### Change in volume per atom and distance to the site's neighbours of point defects in crystals that contain niobium

We calculated the change in volume per atom and distance to the site's neighbours of 19 point defects in crystals that contain niobium with PET-OMAD-S, running the calculations in UPET 0.3.1. The table gathers the results.

| crystal | crystal structure | defect | change in volume (%) | mean distance to neighbours (Å) |
|---|---|---|---|---|
| NbSi5C6 | P3m1 | 4.17% B | 0.50 | 2.0614 |
| TaNbO5 | P2/m | Zr-doped, cell of 28 atoms | 1.50 | 2.0724 |
| TaNbN2 | P-6 | 16.7% C | 0.96 | 2.1472 |
| TaNbN | Cm | 16.7% C | 0.76 | 2.1505 |
| NbMoN2 | Pmm2 | 6.25% C | 0.18 | 2.1886 |
| TaNb2N3 | P-6m2 | 8.33% O | 0.15 | 2.2398 |
| Ta4NbC5 | R-3m | 8.33% Hf | 0.64 | 2.2556 |
| LiNbO3 | R3c | 12.5% Cd | 2.62 | 2.3020 |
| NbCu3S4 | P-43m | 25% P | -0.71 | 2.3222 |
| SrNb3O6 | R3m | Y-doped, cell of 70 atoms | -0.35 | 2.6067 |
| TiNbSi4 | Amm2 | 5% Ge | 0.58 | 2.6172 |
| ScNbSi4 | I4/mmm | W-doped, cell of 24 atoms | -0.99 | 2.6297 |
| NbAs | I4_1md | 5.56% Zr | 0.79 | 2.6572 |
| ScNbSi | Fmmm | 12.5% Al | 1.03 | 2.7232 |
| NbSi2 | P6_222 | 11.1% Sc | 0.99 | 2.7278 |
| TaNbSi2 | Pmm2 | 12.5% As | 1.24 | 2.8892 |
| Nb | bcc | 3.12% Ba | 1.87 | 2.9448 |
| Nb2GaC | P6_3/mmc | Al-doped, cell of 32 atoms | 0.15 | 2.9702 |
| TiNbAlC | P-6m2 | 12.5% Sn | 0.69 | 2.9742 |

If you look for a link between change in volume per atom and distance to the site's neighbours here, you will not find a clear one. Group the crystals by whether they contain nitrogen. The 4 that do have a mean distance to the site's neighbours of 2.1815 Å, the others one of 2.5836 Å. The largest distance to the site's neighbours belongs to TiNbAlC with 12.5% Sn (2.9742 Å), the smallest to NbSi5C6 with 4.17% B (2.0614 Å).